# Calculated mean nearest-neighbour distance and surface energy of films with (110) faces that contain molybdenum

Listed here are 8 films with (110) faces that contain molybdenum together with their mean nearest-neighbour distance and surface energy. The calculations used MACE-MPA-0 as implemented in MACE.

```
crystal,crystal structure,film,mean nearest-neighbour distance (Å),surface energy (J/m²)
HfTa2Mo2C5(110),C2/m,5.9 Å,2.059,2.71
NiMoSi(110),half-Heusler,5.9 Å,2.369,1.83
W2MoSi6(110),Fmmm,3.9 Å,2.392,2.18
WMoSi4(110),C2/m,11.9 Å,2.553,2.29
FePt2Mo(110),P4/mmm,3.8 Å,2.574,2.20
W3Mo4(110),C2/m,4.3 Å,2.576,2.99
W2Mo3(110),C2/m,12.6 Å,2.675,3.40
Mo(110),bcc,20.1 Å,2.704,2.76
```

Mean nearest-neighbour distance ranges from 2.059 Å for HfTa2Mo2C5(110) up to 2.704 Å for Mo(110). On the whole, surface energy follows mean nearest-neighbour distance: where the mean nearest-neighbour distance is larger, the surface energy tends to be higher. Compare W2MoSi6(110) with HfTa2Mo2C5(110). W2MoSi6(110) has the larger mean nearest-neighbour distance, 2.392 Å against 2.059 Å, and still its surface energy of 2.18 J/m² is lower than the 2.71 J/m² of HfTa2Mo2C5(110). FePt2Mo(110) and W3Mo4(110) match closely in mean nearest-neighbour distance (2.574 Å, 2.576 Å) and still differ clearly in surface energy (2.20 J/m², 2.99 J/m²).